Results for crystals of space group I-4m2 that contain phosphorus: bulk modulus, elastic constant C13, elastic constant C44 and Young's modulus

For 13 crystals of space group I-4m2 that contain phosphorus, the bulk modulus, elastic constant C13, elastic constant C44 and Young's modulus were computed at the MACE-MPA-0 level in MACE 0.3.16 and are listed here.

| crystal | bulk modulus (GPa) | C13 (GPa) | C44 (GPa) | Young's modulus (GPa) |
|---|---|---|---|---|
| GaIn2Bi2P | 44.1 | 38.9 | 21.6 | 39.8 |
| In3Sb2P | 47.1 | 39.1 | 26.3 | 49.8 |
| Ga3Sb2P | 56.0 | 45.6 | 42.9 | 74.8 |
| In3SbP2 | 55.9 | 45.9 | 30.1 | 59.5 |
| In3As2P | 58.0 | 49.0 | 33.1 | 61.2 |
| GaIn2As2P | 60.0 | 50.9 | 38.4 | 67.9 |
| ZnNiPCl | 75.2 | 51.2 | 7.3 | 31.6 |
| Ga2CuPS2 | 72.1 | 58.5 | 41.2 | 81.8 |
| Ga5AsP2N2 | 76.9 | 61.5 | 42.3 | 87.1 |
| AlGa2AsP2 | 82.1 | 64.0 | 54.4 | 106.7 |
| Al4GaAs3P2 | 85.8 | 70.2 | 51.9 | 99.9 |
| Al5As4P | 87.0 | 71.7 | 50.6 | 97.0 |
| Al3As2P | 87.9 | 72.3 | 51.9 | 99.2 |

The Young's modulus was highest for AlGa2AsP2 (106.7 GPa) and lowest for ZnNiPCl (31.6 GPa). On the whole, the Young's modulus tended to be higher where the elastic constant C44 was higher. Ga3Sb2P and Ga2CuPS2 went against the tendency. The elastic constant C44 was higher for Ga3Sb2P (42.9 GPa) than for Ga2CuPS2 (41.2 GPa), while the Young's modulus of Ga3Sb2P (74.8 GPa) was lower than that of Ga2CuPS2 (81.8 GPa). Averaged over the 4 crystals that contain aluminium, the Young's modulus was 100.7 GPa. For the remaining crystals the mean was 61.5 GPa. It was not shown by these calculations that all the crystals can be made. Some of them are only on paper.